## Films that contain aluminium: calculated electron affinity, band gap and ionisation energy

The electron affinity, band gap and ionisation energy of 17 films that contain aluminium are listed below. They were computed with SIESTA, using WC. The crystal structures had been relaxed with PBE before these calculations.

| crystal | crystal structure | film | electron affinity (eV) | band gap (eV) | ionisation energy (eV) |
|---|---|---|---|---|---|
| LaAlO3(100) | I4/mcm | 10.8 Å | 2.44 | 3.684 | 6.1 |
| Al2O3(100) | C2/m | 17.4 Å | 2.79 | 4.171 | 7.0 |
| BaAl2Si2(010) | Pnma | 4.3 Å | 2.83 | 0.446 | 3.3 |
| AlGaO3(0001) | R-3 | 4.5 Å | 3.19 | 2.820 | 6.0 |
| AlGaInP3(010) | Cm | 4.0 Å | 3.53 | 2.031 | 5.6 |
| AlGa2N3(11-20) | P3m1 | 8.0 Å | 3.92 | 1.629 | 5.6 |
| AlCuH4(100) | Cmmm | 5.9 Å | 4.13 | 0.643 | 4.8 |
| Al2Ga3P5(11-20) | R3m | 7.8 Å | 4.13 | 1.248 | 5.4 |
| AlInBAs3(11-20) | P3m1 | 5.9 Å | 4.22 | 0.282 | 4.5 |
| AlBSbAs(11-20) | R3m | 7.8 Å | 4.32 | 0.316 | 4.6 |
| ZnAlInO4(11-20) | R3m | 4.9 Å | 4.42 | 1.246 | 5.7 |
| Al2Ga2AsP3(010) | Cm | 5.9 Å | 4.45 | 1.062 | 5.5 |
| AlInCu2O4(010) | C2/m | 6.2 Å | 4.46 | 0.477 | 4.9 |
| AlP(110) | zinc blende | 13.6 Å | 4.55 | 0.956 | 5.5 |
| AlInCdO4(11-20) | R3m | 8.4 Å | 4.78 | 1.064 | 5.8 |
| GaAlAs2(11-20) | R3m | 6.1 Å | 4.81 | 0.339 | 5.1 |
| AlGa2P3(11-20) | P3m1 | 5.8 Å | 4.94 | 0.466 | 5.4 |

The table shows a link between the two properties. A larger band gap mostly comes with a higher ionisation energy. Compare AlGaInP3(010) with AlInCdO4(11-20). The band gap is larger for AlGaInP3(010) (2.031 eV) than for AlInCdO4(11-20) (1.064 eV). Still, the ionisation energy of AlGaInP3(010) is lower, at 5.6 eV against 5.8 eV. At the top of the range in ionisation energy stands Al2O3(100), with 7.0 eV. At the bottom stands BaAl2Si2(010), with 3.3 eV.